**Computed values of band gap and density for crystals of space group C2/m that contain oxygen**

The following table holds calculated band gap and density for 9 crystals of space group C2/m that contain oxygen. The calculations used PBEsol and were run in VASP. Unlike the other columns, the mean atomic mass is taken from the formula, not from the calculations. Calculations with PBEsol generally yield band gaps smaller than the measured ones.

```
crystal     band gap (eV)  mean atomic mass (u)  density (g/cm³)
La4B2O5               0.0                  59.8              7.0
Au4PIO4               0.0                 101.0             10.0
Li3VCo2O6             0.0                  23.8              4.8
La4GaCuO8             0.4                  58.4              7.0
Na3InCo2O6            0.9                  33.1              5.3
YInCu2O4              1.2                  49.4              5.7
Hf2N2O                1.9                  80.2             11.5
Sr2TaBiO6             2.3                  66.1              7.5
HfSi3O8               3.4                  32.6              6.1
```

- With 11.5 g/cm³, Hf2N2O has the highest density of all, while the density of Li3VCo2O6, 4.8 g/cm³, is the lowest in the table.
- A higher mean atomic mass is, for the most part, accompanied by a higher density.
- Au4PIO4 and Hf2N2O go against this tendency: Au4PIO4 has the higher mean atomic mass of the two (101.0 u against 80.2 u), yet its density, 10.0 g/cm³, is lower than that of Hf2N2O, 11.5 g/cm³.
- Since density is mean atomic mass over volume per atom, Au4PIO4 can fall below Hf2N2O in density despite its heavier atoms. Its atoms occupy more room, at 16.8 Å³ compared with 11.6 Å³.